Listed below are 15 crystals of three elements. For each, the elastic constant C11, elastic constant C44 and Young's modulus were calculated with SevenNet-0+D3(BJ), using SevenNet 0.13.0.

| crystal | structure | C11 (GPa) | C44 (GPa) | Young's modulus (GPa) |
|---|---|---|---|---|
| CsRbS | P4/nmm | 20 | 3.75 | 14.57 |
| GaInS2 | P6_3mc | 83 | 6.27 | 37.33 |
| Bi2TeSe | P3m1 | 65 | 19.35 | 38.15 |
| GaInS2 | P-6m2 | 82 | 10.01 | 44.59 |
| MgCdS2 | R3m | 88 | 15.32 | 48.39 |
| AlGa4P5 | R3m | 121 | 23.84 | 73.27 |
| CrMoS4 | P-6m2 | 171 | 17.31 | 73.89 |
| Al3As2P | I-4m2 | 132 | 41.67 | 87.30 |
| Sc2CdO4 | spinel | 186 | 64.30 | 134.26 |
| ScIn3O6 | R3 | 261 | 57.77 | 153.00 |
| AlInO3 | R3c | 343 | 79.37 | 222.81 |
| ZrSi5N8 | F-43m | 385 | 115.98 | 240.62 |
| ScAlO3 | R3c | 365 | 101.34 | 250.20 |
| Sc4AlN5 | R-3m | 386 | 121.83 | 301.45 |
| Si5SnN8 | F-43m | 404 | 230.22 | 376.52 |

Crystals with a higher elastic constant C11 mostly have a higher Young's modulus as well. This is a tendency, and exceptions occur. GaInS2 (P6_3mc) and Bi2TeSe form an exception. The elastic constant C11 of GaInS2 (P6_3mc) is 83 GPa, against 65 GPa for Bi2TeSe. The Young's modulus of GaInS2 (P6_3mc) is 37.33 GPa, which is lower than the 38.15 GPa of Bi2TeSe. The mean Young's modulus is 306.20 GPa for the 3 crystals that contain nitrogen. It is 98.15 GPa for the remaining crystals.